## Calculated distance to the site's neighbours and maximum gap near the Fermi level of point defects in crystals that contain silicon

The table lists the distance to the site's neighbours and maximum gap near the Fermi level of 14 point defects in crystals that contain silicon, calculated with LDA in CP2K 2026.2.

\begin{tabular}{lrrrr}
\hline
crystal & crystal structure & defect & mean distance to neighbours (Å) & max. gap near the Fermi level (eV) \\
\hline
SiGe3 & R3m & Sb-doped, cell of 28 atoms & 2.585 & 0.369 \\
Si3Ge4Sn & Amm2 & Sb-doped, −2\% biaxial strain in the (001) plane, cell of 32 atoms & 2.582 & 0.277 \\
SiGe2 & F222 & 12.5\% As, −1\% biaxial strain in the (110) plane & 2.430 & 0.295 \\
Si3Ge & P-6m2 & 1.85\% P & 2.361 & 0.231 \\
Si & R-3m & 3.12\% P, −2\% biaxial strain in the (111) plane & 2.306 & 0.403 \\
Si6Ge5C & Cm & 20\% P & 2.276 & 0.241 \\
GeSiC2 & P-4m2 & In-doped, cell of 32 atoms & 2.131 & 1.414 \\
Si3SnC4 & P3m1 & 8.33\% In, −1.5\% biaxial strain in the (0001) plane & 2.118 & 1.245 \\
Si4SnC5 & P3m1 & In-doped, cell of 40 atoms & 2.111 & 0.880 \\
ZnSiN2 & R3m & S-doped, cell of 28 atoms & 2.081 & 0.908 \\
Si3GeO8 & P2/m & 16.7\% B & 1.889 & 3.848 \\
Si2GeC3 & P3m1 & P-doped, cell of 24 atoms & 1.881 & 0.685 \\
Si3Ge3N8 & Pm & O-doped, cell of 28 atoms & 1.835 & 3.171 \\
SiH & P-3m1 & Al-doped, cell of 36 atoms & 1.585 & 1.605 \\
\hline
\end{tabular}

For Sb-doped SiGe3 the distance to the site's neighbours is 2.585 Å, the largest distance to the site's neighbours listed. For Al-doped SiH it is 1.585 Å, the smallest distance to the site's neighbours listed. A larger maximum gap near the Fermi level mostly goes with a smaller distance to the site's neighbours in this table. In-doped GeSiC2 has a larger maximum gap near the Fermi level than P-doped Si2GeC3 (1.414 eV against 0.685 eV). Its distance to the site's neighbours is nevertheless larger: 2.131 Å against 1.881 Å. Sb-doped SiGe3 and Si3Ge with 1.85% P also go against the tendency. The maximum gap near the Fermi level of Sb-doped SiGe3 is larger (0.369 eV vs. 0.231 eV), but its distance to the site's neighbours (2.585 Å) is larger than that of Si3Ge with 1.85% P (2.361 Å).